**Crystals of three elements compared by effective electron mass and shear modulus**

For 8 crystals of three elements the table gives effective electron mass and shear modulus. The numbers were calculated with PBEsol, run in the unnamed plane-wave code.

```
crystal   structure  electron mass (mₑ)  shear modulus (GPa)
Al6PN5         P31m                0.29                 95.8
ScTa3O9        Pnma                1.09                 86.0
LuYO3           R3c                0.44                 68.8
Ga2GeS        I-42d                0.06                 34.6
Ba3SeS2       P-3m1                0.42                 24.8
Zn5CdTe6       P31m                0.08                 21.5
BeCd2Se3       P3m1                0.10                 18.7
K4Se3S3          P1                0.48                 10.0
```

The effective electron mass spans from Ga2GeS, at 0.06 mₑ, to ScTa3O9, at 1.09 mₑ. There is no clear pattern between shear modulus and effective electron mass across these crystals.